### Densities of states near the Fermi level of crystals that contain palladium

We calculated the densities of states near the Fermi level of 12 crystals that contain palladium with r2SCAN in VASP. The results are collected in the table below. All structures had first been relaxed with PBE. The properties were then calculated with another method. The column with the mean atomic mass was not calculated. It is obtained from the formula of each crystal.

```json
[
  {"crystal": "Co2PdSi6 (Immm)", "DOS within 0.2 eV of the Fermi level (states/eV per atom)": 0.271, "mean atomic mass (u)": 43.6},
  {"crystal": "CoPdSi2 (Pmc2_1)", "DOS within 0.2 eV of the Fermi level (states/eV per atom)": 0.273, "mean atomic mass (u)": 55.4},
  {"crystal": "Ni3PdSi2 (P-3m1)", "DOS within 0.2 eV of the Fermi level (states/eV per atom)": 0.525, "mean atomic mass (u)": 56.4},
  {"crystal": "Fe3Co2Pd (P4/mmm)", "DOS within 0.2 eV of the Fermi level (states/eV per atom)": 0.435, "mean atomic mass (u)": 65.3},
  {"crystal": "Fe4Pd (R-3m)", "DOS within 0.2 eV of the Fermi level (states/eV per atom)": 0.629, "mean atomic mass (u)": 66.0},
  {"crystal": "YAlPd (P-62m)", "DOS within 0.2 eV of the Fermi level (states/eV per atom)": 0.691, "mean atomic mass (u)": 74.1},
  {"crystal": "Ga2Pd (I4/mcm)", "DOS within 0.2 eV of the Fermi level (states/eV per atom)": 0.385, "mean atomic mass (u)": 82.0},
  {"crystal": "LaGa6Pd (P4/mmm)", "DOS within 0.2 eV of the Fermi level (states/eV per atom)": 0.291, "mean atomic mass (u)": 83.0},
  {"crystal": "Co2PdPtGe4 (Pm)", "DOS within 0.2 eV of the Fermi level (states/eV per atom)": 0.266, "mean atomic mass (u)": 88.7},
  {"crystal": "Cu3Pd3Sn2 (R-3m)", "DOS within 0.2 eV of the Fermi level (states/eV per atom)": 0.333, "mean atomic mass (u)": 93.4},
  {"crystal": "TaPd5 (F-43m)", "DOS within 0.2 eV of the Fermi level (states/eV per atom)": 0.483, "mean atomic mass (u)": 118.8},
  {"crystal": "BaPd2BiSb (Pmm2)", "DOS within 0.2 eV of the Fermi level (states/eV per atom)": 0.515, "mean atomic mass (u)": 136.2}
]
```

YAlPd has the highest density of states near the Fermi level, 0.691 states/eV per atom. Co2PdPtGe4 has the lowest, 0.266 states/eV per atom. In this table, the density of states near the Fermi level and the mean atomic mass show no clear relation.